# Calculated elastic constant C13, Debye temperature and formation energy of crystals of space group R-3m

Below are 13 crystals of space group R-3m, each with its elastic constant C13, Debye temperature and formation energy as calculated with MACE-MPA-0 in MACE.

| crystal | C13 (GPa) | elastic Debye temperature (K) | formation energy (eV/atom) |
|---|---|---|---|
| Hf5B4C | 149.2 | 407 | -0.5349 |
| KDyTe2 | 18.1 | 180 | -1.4295 |
| NaLi3Nb4N8 | 43.4 | 611 | -0.8522 |
| Y2In3N5 | 72.0 | 449 | -0.5255 |
| Zr3Hf4N7 | 193.7 | 501 | -1.7918 |
| Mg6ZnS7 | 37.1 | 489 | -1.2938 |
| Zr2TiMo2N5 | 208.4 | 526 | -1.1036 |
| LiSbO2 | 52.4 | 266 | -1.4041 |
| Cd6Sb3As | 30.9 | 102 | 0.0921 |
| CaSnSe2 | 37.1 | 253 | -1.1913 |
| Hf3V2N5 | 165.3 | 487 | -1.4810 |
| Ti2V2WC5 | 225.8 | 769 | -0.5615 |
| Hf3Cr2N5 | 159.8 | 456 | -1.2535 |

Cd6Sb3As has the highest formation energy in the table, at 0.0921 eV/atom, and Zr3Hf4N7 the lowest, at -1.7918 eV/atom. In this table, the Debye temperature and the formation energy show no clear relation.

Whether each of these crystals can actually be made lies outside what such calculations show, and some exist only on paper.